The minimum direct gaps below were calculated for 11 crystals of three elements with HSE06@PBE, using GPAW. Before these calculations, each structure was relaxed with PBE. Mean atomic masses are fixed by the formulas and need no calculation.

```
crystal   structure  minimum direct gap (eV)  mean atomic mass (u)
Li5SbO5        C2/m                      4.9                    21
Al6PN5           Cm                      1.6                    22
NbAlO4        P-4m2                      4.2                    31
NbAlO4       I4_1/a                      5.1                    31
YAlO3            Cc                      5.3                    33
NaNbO3          R3m                      5.3                    33
Li3SI            R3                      4.5                    36
Zn5CdO6          Cm                      2.0                    45
ZrHfO4       I4_1/a                      6.3                    56
Sr2SeCl2       Ibam                      3.7                    65
LaLuSe3      P2_1/m                      2.3                   110
```

Of all entries, ZrHfO4 has the largest minimum direct gap (6.3 eV) and Al6PN5 the smallest (1.6 eV). The mean atomic mass does not follow the minimum direct gap in any clear way. The 7 crystals that contain oxygen have a mean minimum direct gap of 4.7 eV. The others average 3.0 eV.